### Crystals of four elements compared by band gap, net spin moment per atom and formation energy

This table collects 9 crystals of four elements together with their band gap, net spin moment per atom and formation energy. The values come from calculations with r2SCAN, run in the unnamed plane-wave code. One column is different from the rest: the mean atomic mass follows from the formula and is not a calculated result.

\begin{tabular}{lrrrrr}
\hline
crystal & structure & mean atomic mass (u) & band gap (eV) & net moment per atom (μB) & formation energy (eV/atom) \\
\hline
KEuCu5Pd5 & Cmm2 & 86.74 & 0.00 & 0.6 & -0.210 \\
Lu2WMoO8 & Immm & 63.14 & 0.00 & 0.2 & -2.838 \\
ZnFe2Co4Si & P4/nmm & 55.11 & 0.00 & 1.3 & -0.277 \\
YTiTa2O8 & C2 & 52.22 & 0.70 & 0.1 & -3.278 \\
Hf2TiVO8 & Cm & 48.65 & 0.67 & 0.1 & -3.298 \\
CrIn2TeO8 & Cmmm & 44.77 & 0.31 & 0.2 & -1.640 \\
Ca2GaOsO6 & Fm-3m & 43.61 & 0.69 & 0.3 & -2.208 \\
TiNi4SnO8 & F-43m & 37.81 & 1.54 & 0.6 & -1.749 \\
Mn2FeC6N6 & P-31m & 21.46 & 2.98 & 0.7 & -0.043 \\
\hline
\end{tabular}

There is a tendency here: a larger band gap usually goes along with a lower mean atomic mass. Here is one case that does not fit: the band gap is 0.70 eV for YTiTa2O8 and 0.31 eV for CrIn2TeO8, while the mean atomic mass is 52.22 u for YTiTa2O8 and 44.77 u for CrIn2TeO8, so YTiTa2O8 has the higher mean atomic mass of the two.

Calculations of this kind say nothing about whether each of these crystals can be made, and some of them exist only on paper.